# Crystals that contain titanium and their mean nearest-neighbour distance, density and Fermi velocity

The following table holds calculated mean nearest-neighbour distance, density and Fermi velocity for 10 crystals that contain titanium. SIESTA was used with PW91 for all of them.

| crystal | mean nearest-neighbour distance (Å) | density (g/cm³) | mean Fermi velocity (×10⁵ m/s) |
|---|---|---|---|
| TiPd3 (Cu3Au type) | 2.774 | 10.101 | 2.43 |
| BaTiPCl (R3m) | 2.736 | 4.293 | 1.25 |
| TiRu (R-3m) | 2.631 | 8.158 | 5.10 |
| TiSe (WC type) | 2.628 | 5.954 | 2.19 |
| TiCu (P4/nmm) | 2.597 | 6.459 | 3.88 |
| HfTiCN (P3m1) | 2.214 | 9.351 | 4.04 |
| ZrTiN2 (P-6m2) | 2.203 | 6.330 | 4.09 |
| TiTaCN (R3m) | 2.173 | 10.012 | 6.49 |
| TiNbCN (R3m) | 2.169 | 6.551 | 6.11 |
| TiVCN (R3m) | 2.095 | 5.504 | 4.19 |

No crystal in the table has a mean nearest-neighbour distance above that of TiPd3, which is 2.774 Å. No crystal has one below that of TiVCN, which is 2.095 Å. Crystals with a higher Fermi velocity mostly have a smaller mean nearest-neighbour distance.

Compare TiRu with HfTiCN. TiRu has a Fermi velocity of 5.10 ×10⁵ m/s, HfTiCN one of 4.04 ×10⁵ m/s. Still, TiRu has a larger mean nearest-neighbour distance, with 2.631 Å against 2.214 Å. TiTaCN and TiVCN also depart from the tendency: TiTaCN has the higher Fermi velocity (6.49 ×10⁵ m/s against 4.19 ×10⁵ m/s), yet its mean nearest-neighbour distance is larger (2.173 Å against 2.095 Å). The mean nearest-neighbour distance rises steadily in the series TiVCN 2.095 Å, TiNbCN 2.169 Å, TiTaCN 2.173 Å. Here one element is replaced by heavier members of its group.

Expect PW91 to give slightly large volumes. The densities then turn out slightly too low.